For 11 crystals of space group I4/mmm, degree of spin polarisation near the Fermi level and density of states near the Fermi level were calculated with r2SCAN+rVV10 using VASP 6.6.1. The results are listed below. The calculations used structures previously relaxed with PBE. Unlike the other columns, mean atomic mass follows from the formula alone.

<table>
<tr><th>crystal</th><th>mean atomic mass (u)</th><th>degree of spin polarisation (%)</th><th>DOS within 0.2 eV of the Fermi level (states/eV per atom)</th></tr>
<tr><td>Mn2Bi2Se2O3</td><td>81.5</td><td>30.99</td><td>0.088</td></tr>
<tr><td>LuFe2B2</td><td>61.7</td><td>21.57</td><td>0.305</td></tr>
<tr><td>Al4CoNi2Pt</td><td>59.9</td><td>12.43</td><td>0.341</td></tr>
<tr><td>MgFe2B2</td><td>31.5</td><td>11.72</td><td>0.424</td></tr>
<tr><td>Fe4Co</td><td>56.5</td><td>43.93</td><td>0.429</td></tr>
<tr><td>Co4Cu3Ag</td><td>66.8</td><td>45.07</td><td>0.472</td></tr>
<tr><td>YFe2B2</td><td>44.4</td><td>43.37</td><td>0.489</td></tr>
<tr><td>BaMnSb2</td><td>108.9</td><td>40.98</td><td>0.496</td></tr>
<tr><td>Fe2PdPt</td><td>103.3</td><td>57.84</td><td>0.601</td></tr>
<tr><td>VPt3</td><td>159.0</td><td>45.56</td><td>0.769</td></tr>
<tr><td>Ni2PdPt</td><td>104.7</td><td>70.78</td><td>1.168</td></tr>
</table>

In most pairs of crystals, the one with the higher density of states near the Fermi level also has the higher degree of spin polarisation near the Fermi level. MgFe2B2 and Mn2Bi2Se2O3 run against this tendency. MgFe2B2 has the higher density of states near the Fermi level, 0.424 states/eV per atom against 0.088 states/eV per atom, yet its degree of spin polarisation near the Fermi level is lower: 11.72 % against 30.99 %. MgFe2B2 and Fe4Co have nearly the same density of states near the Fermi level, 0.424 states/eV per atom and 0.429 states/eV per atom, but clearly different degree of spin polarisation near the Fermi level: 11.72 % against 43.93 %. Degree of spin polarisation near the Fermi level is highest for Ni2PdPt (70.78 %) and lowest for MgFe2B2 (11.72 %).